Crystals that contain hafnium: elastic constant C11, elastic constant C44 and band gap

For 6 crystals that contain hafnium, elastic constant C11, elastic constant C44 and band gap were calculated with optB88-vdW, using VASP 6.6.1. The results are tabulated below.

```
crystal	C11 (GPa)	C44 (GPa)	band gap (eV)
HfPtSi (half-Heusler)	223	77.60	1.273
HfC (rock salt)	521	172.25	0.000
HfC (zinc blende)	175	58.42	0.307
HfB (rock salt)	400	57.65	0.000
HfPbO3 (cubic perovskite)	342	73.98	2.458
HfIr3 (Cu3Au type)	415	201.66	0.000
```

Elastic constant C11 and band gap tend to move in opposite directions: where elastic constant C11 is higher, band gap is usually smaller. The tendency does not hold for HfPbO3 and HfC (zinc blende). Despite a higher elastic constant C11 (342 GPa against 175 GPa), HfPbO3 has a larger band gap, 2.458 eV against 0.307 eV.